## Films with (110) faces that contain phosphorus compared by mean nearest-neighbour distance, band gap and surface energy

Below are PBEsol values of mean nearest-neighbour distance, band gap and surface energy for 9 films with (110) faces that contain phosphorus, obtained with VASP.

| crystal | crystal structure | film | mean nearest-neighbour distance (Å) | band gap (eV) | surface energy (J/m²) |
|---|---|---|---|---|---|
| SnP(110) | I4mm | 10.8 Å | 2.6199 | 0.00 | 0.600 |
| In2AsP(110) | I-42d | 6.3 Å | 2.5572 | 0.44 | 0.651 |
| SrPd2BiP(110) | I4mm | 4.4 Å | 2.5199 | 0.00 | 0.670 |
| Li2GaPTe(110) | P4/mmm | 10.1 Å | 2.5120 | 0.00 | 0.331 |
| NbP(110) | I4_1md | 10.6 Å | 2.4665 | 0.00 | 2.506 |
| TaP(110) | I4_1md | 7.0 Å | 2.4434 | 0.00 | 2.630 |
| Ga2InP3(110) | Cmc2_1 | 11.6 Å | 2.3646 | 1.47 | 0.682 |
| GaP(110) | zinc blende | 3.9 Å | 2.2817 | 1.76 | 0.700 |
| BP(110) | zinc blende | 14.4 Å | 1.9354 | 0.26 | 2.190 |

Surface energy and mean nearest-neighbour distance tend to move in opposite directions across the table. One departure: In2AsP(110) exceeds Li2GaPTe(110) in surface energy (0.651 J/m² against 0.331 J/m²), while its mean nearest-neighbour distance of 2.5572 Å is larger than the 2.5120 Å of Li2GaPTe(110). Likewise, the higher surface energy of NbP(110) relative to Ga2InP3(110) (2.506 J/m² vs. 0.682 J/m²) coincides with a larger mean nearest-neighbour distance (2.4665 Å vs. 2.3646 Å).